We calculated the effective hole mass, band gap and volume per atom of 10 crystals of space group Cm that contain sulfur. The method was PBE+D3(BJ). The calculations ran in the unnamed code. The mean atomic mass was not calculated. It is taken from the formula.

```
crystal         hole mass (mₑ)  mean atomic mass (u)  band gap (eV)  volume per atom (Å³)
WMo3Se4S4                 0.82                  76.3          0.779                18.604
W2Mo2Se7S                 0.88                  95.4          0.772                19.496
WMo3Se3S5                 0.78                  72.4          0.743                18.216
Mo3Se5S                   0.86                  79.4          0.738                19.309
NbReMoS6                  0.78                  63.0          0.504                17.471
Zr2HfSe2S4                0.37                  71.9          0.471                22.662
Sn3Se5S                   0.61                  87.0          0.459                25.099
ZrHf3Se3S5                0.26                  85.3          0.411                22.780
Al4Ga2Tl6Se9S3            0.98                  95.0          0.386                26.886
TiSn3SeS7                 0.66                  58.9          0.348                22.120
```

As a rule, a larger volume per atom goes with a smaller band gap in this table. Not every pair follows the trend. For W2Mo2Se7S, the volume per atom is 19.496 Å³ and the band gap is 0.772 eV. For NbReMoS6, they are 17.471 Å³ and 0.504 eV. So W2Mo2Se7S has the larger volume per atom but the larger band gap. The band gap ranges from 0.348 eV for TiSn3SeS7 to 0.779 eV for WMo3Se4S4. Group the crystals by whether they contain molybdenum. There are 5 that do, with a mean band gap of 0.707 eV. The others have a mean band gap of 0.415 eV.

Calculations of this kind do not show whether all of these crystals can be made. Some of them exist only on paper.